# Crystals of three elements compared by band gap and effective hole mass

Values of band gap and effective hole mass were computed with RPBE in GPAW 26.7.0 for 8 crystals of three elements. They are listed below. The calculations used crystal structures relaxed with PBEsol.

```json
[
  {"crystal": "HfGeO4", "structure": "P-42_1m", "band gap (eV)": 2.684, "hole mass (mₑ)": 1.971},
  {"crystal": "FeSeS", "structure": "P2/m", "band gap (eV)": 0.502, "hole mass (mₑ)": 0.716},
  {"crystal": "YAlN2", "structure": "C2", "band gap (eV)": 2.023, "hole mass (mₑ)": 0.482},
  {"crystal": "Rb4HCl3", "structure": "Imma", "band gap (eV)": 3.801, "hole mass (mₑ)": 2.794},
  {"crystal": "Li7VO6", "structure": "R3", "band gap (eV)": 1.868, "hole mass (mₑ)": 1.109},
  {"crystal": "LuGaO3", "structure": "P6_3/mmc", "band gap (eV)": 2.526, "hole mass (mₑ)": 1.181},
  {"crystal": "ZnCo5O8", "structure": "F-43m", "band gap (eV)": 0.365, "hole mass (mₑ)": 0.847},
  {"crystal": "YPS4", "structure": "I-4", "band gap (eV)": 1.556, "hole mass (mₑ)": 0.600}
]
```

Rb4HCl3 has the largest effective hole mass (2.794 mₑ) and YAlN2 the smallest (0.482 mₑ). There is a tendency for the effective hole mass to be larger in crystals whose band gap is larger. This does not hold for YAlN2 and ZnCo5O8: YAlN2 has the larger band gap of the two, 2.023 eV compared with 0.365 eV, while its effective hole mass of 0.482 mₑ is smaller than the 0.847 mₑ of ZnCo5O8. Calculations with RPBE usually underestimate band gaps compared with measured values.